### Calculated degree of spin polarisation near the Fermi level, maximum atomic spin moment and density of states near the Fermi level of crystals of three elements

The table lists degree of spin polarisation near the Fermi level, maximum atomic spin moment and density of states near the Fermi level for 14 crystals of three elements, calculated with PBE in GPAW 26.7.0.

```
crystal          structure  degree of spin polarisation (%)  max. spin moment of an atom (μB)  DOS within 0.2 eV of the Fermi level (states/eV per atom)
Mn2TeSe             P4/mmm                             17.1                               4.1                                                      0.573
MgMnAs2                R3m                             98.8                               3.2                                                      0.345
CrNiTe2                R3m                             50.8                               3.1                                                      0.777
Fe2TeO              P2_1/m                             72.7                               3.1                                                      0.692
FeNi2Pt               Pmm2                             56.9                               3.0                                                      0.814
Fe2CoNi               Cmmm                             58.4                               2.6                                                      0.917
Fe2Co2Ni              C2/m                             62.4                               2.6                                                      0.930
CrMoTe6              Fm-3m                             15.2                               2.5                                                      1.319
CrPbO3    cubic perovskite                            100.0                               1.9                                                      0.592
LuCo4Ni              P-6m2                             75.9                               1.6                                                      1.369
FeCoB2              Pmc2_1                             61.1                               1.1                                                      0.545
MnMoB8                P2/m                             17.8                               0.7                                                      0.133
TiAl3Co2             P-3m1                             13.4                               0.6                                                      0.869
Al5Co4Ni              P4/m                             28.8                               0.3                                                      0.551
```

The degree of spin polarisation near the Fermi level is highest for CrPbO3, at 100.0 %, and lowest for TiAl3Co2, at 13.4 %. Here degree of spin polarisation near the Fermi level says little about maximum atomic spin moment.